# Calculated substitution energy, distance to the site's neighbours and density of states near the Fermi level of point defects in crystals that contain strontium

For 10 point defects in crystals that contain strontium, the substitution energy, distance to the site's neighbours and density of states near the Fermi level listed here were obtained from calculations with PBEsol, carried out in the unnamed code.

```
crystal     crystal structure                      defect  substitution energy (eV)  mean distance to neighbours (Å)  DOS within 0.4 eV of the Fermi level (states/eV per atom)
SrCuAs               P6_3/mmc  Pd-doped, cell of 24 atoms                     −0.59                            2.494                                                        0.1
Sr2HfRuO6                I4/m  Na-doped, cell of 30 atoms                      3.02                            2.840                                                        0.3
Sr2Cu3O5                 Cmmm   S-doped, cell of 40 atoms                      2.20                            2.085                                                        0.3
Ba2SrSi6                  P-1   K-doped, cell of 36 atoms                      1.52                            3.653                                                        0.3
SrCu2O3                  Cmmm   N-doped, cell of 36 atoms                      3.46                            1.877                                                        0.4
SrNb3O6                   R3m   Y-doped, cell of 70 atoms                     −0.46                            2.573                                                        0.4
Sr2InPd2                 C2/c  Sn-doped, cell of 30 atoms                     −0.46                            2.726                                                        0.5
Sr3MnN3                P6_3/m   P-doped, cell of 28 atoms                      0.95                            2.114                                                        0.5
SrNi2Ge              P6_3/mmc  Ag-doped, cell of 32 atoms                      0.70                            2.589                                                        0.6
Sr2Ni2SiGe               Pmm2  Ga-doped, cell of 24 atoms                      0.47                            2.390                                                        0.8
```

Within this set of crystals, the substitution energy shows no evident dependence on the distance to the site's neighbours. At the upper end of the range in substitution energy stands N-doped SrCu2O3, with 3.46 eV. At the lower end stands Pd-doped SrCuAs, with −0.59 eV. A mean substitution energy of 2.06 eV is found for the 4 crystals that contain oxygen, and one of 0.43 eV for all other crystals in the table. All defects considered are neutral. Their energies are given for atoms exchanged with the pure elements.